# Crystals that contain aluminium, with calculated Fermi velocity and density of states near the Fermi level

Listed below are 18 crystals that contain aluminium. For each, the Fermi velocity and density of states near the Fermi level were calculated with revPBE, using GPAW. Atomic positions and cells were relaxed beforehand with PBEsol.

| crystal | structure | mean Fermi velocity (×10⁵ m/s) | DOS within 0.2 eV of the Fermi level (states/eV per atom) |
|---|---|---|---|
| AlGe2Sn | Pmm2 | 9.501 | 0.40 |
| AlPt | P4/mmm | 9.249 | 0.33 |
| GaAlSb2 | R-3m | 8.889 | 0.53 |
| AlInSbN | Pmm2 | 7.710 | 0.30 |
| AlGaSbN | Pmm2 | 7.635 | 0.31 |
| Al2CuPt | P2/m | 7.498 | 0.32 |
| Al2CuRh | P2/m | 6.951 | 0.34 |
| Al2NiCu | P2/m | 6.734 | 0.36 |
| AlBSbN | Pmm2 | 6.477 | 0.28 |
| AlRu | CsCl type | 5.636 | 0.78 |
| Al3Rh | P-6m2 | 5.293 | 0.49 |
| AlCoAg | I4mm | 4.281 | 0.48 |
| Al2CoCu | P2/m | 4.213 | 0.55 |
| Al3Co | P-6m2 | 3.955 | 0.59 |
| TiAlRu2 | P4/mmm | 3.871 | 0.62 |
| AlFe | CsCl type | 3.279 | 1.05 |
| AlNiRu2 | Heusler | 2.730 | 1.13 |
| AlGaCo2 | P4/mmm | 2.559 | 0.50 |

The density of states near the Fermi level and the Fermi velocity tend to move in opposite directions. Where the density of states near the Fermi level is higher, the Fermi velocity is mostly lower. Against the trend, the Fermi velocity of AlGe2Sn is higher than that of AlBSbN, at 9.501 ×10⁵ m/s against 6.477 ×10⁵ m/s. This holds although the density of states near the Fermi level of AlGe2Sn is higher, at 0.40 states/eV per atom against 0.28 states/eV per atom. The highest density of states near the Fermi level in the table belongs to AlNiRu2, at 1.13 states/eV per atom. The lowest belongs to AlBSbN, at 0.28 states/eV per atom.